Crystals of two elements, calculated minimum direct gaps

For 16 crystals of two elements, we calculated the minimum direct gaps with PW91, using FLEUR MaX-R8.1. The results are collected in the table below. The geometries used here come from an earlier relaxation with r2SCAN. The mean atomic mass is not a result of the calculations. It follows directly from the formula.

| crystal | structure | mean atomic mass (u) | minimum direct gap (eV) |
|---|---|---|---|
| La2O3 | P-3m1 | 65 | 4.0 |
| BeSe | P4_2/mnm | 44 | 3.4 |
| Li2Te | antifluorite | 47 | 3.2 |
| SrSe | rock salt | 83 | 2.8 |
| Bi2O3 | P2_1/c | 93 | 2.6 |
| BaO2 | I4/mmm | 56 | 2.3 |
| TiO2 | Pbca | 27 | 2.3 |
| CeO2 | fluorite | 57 | 2.0 |
| BaTe | rock salt | 132 | 2.0 |
| Bi2O3 | P-42_1c | 93 | 1.7 |
| SiGe | zinc blende | 50 | 1.6 |
| SnO2 | fluorite | 50 | 1.6 |
| AlSb | zinc blende | 74 | 1.4 |
| CdS | wurtzite | 72 | 1.1 |
| GeTe | R3m | 100 | 0.8 |
| Cu2O | Pn-3m | 48 | 0.6 |

The largest minimum direct gap belongs to La2O3, at 4.0 eV. The smallest belongs to Cu2O, at 0.6 eV. We see no clear connection between the minimum direct gap and the mean atomic mass among these crystals.